# Computed maximum atomic spin moment and formation energy for crystals that contain lithium

All entries in the table come from PBE+U calculations in VASP and give the maximum atomic spin moment and formation energy of 17 crystals that contain lithium.

```
crystal               max. spin moment of an atom (μB)  formation energy (eV/atom)
LiGd2RuO6 (P2_1/c)                                 6.8                      -2.847
KLiCoF4 (P6_3)                                     2.8                      -2.750
LiInCoF6 (P321)                                    2.8                      -2.750
Li6MnB4O10 (P-1)                                   4.6                      -2.627
Li3Cr3SiO8 (P2)                                    2.9                      -2.535
Li5V6O12 (P-1)                                     1.9                      -2.477
Li2V2MnO7 (Cmcm)                                   4.6                      -2.269
LiFePtF6 (P-31c)                                   4.3                      -2.208
Li2NbFe3O8 (Cc)                                    4.3                      -2.204
LiV2CuO6 (C2/c)                                    0.0                      -2.147
LiCrAs2O7 (C2)                                     2.9                      -1.974
LiCr2AgO4 (P6_3/mmc)                               3.0                      -1.964
Na3LiCrO4 (P-1)                                    2.0                      -1.957
Cs2Li3CrO4 (Ibam)                                  2.8                      -1.911
NaLiCoO2 (P2_1/c)                                  2.6                      -1.583
Li2MnN2O8 (P4bm)                                   2.8                      -1.007
Na3LiEu2Si8 (Ima2)                                 6.7                      -0.158
```

The highest formation energy in the table belongs to Na3LiEu2Si8 (-0.158 eV/atom), the lowest formation energy to LiGd2RuO6 (-2.847 eV/atom). Compared across the table, formation energy and maximum atomic spin moment follow no evident pattern. A mean formation energy of -1.233 eV/atom holds for the 3 crystals that contain sodium, compared with -2.262 eV/atom for the remaining ones.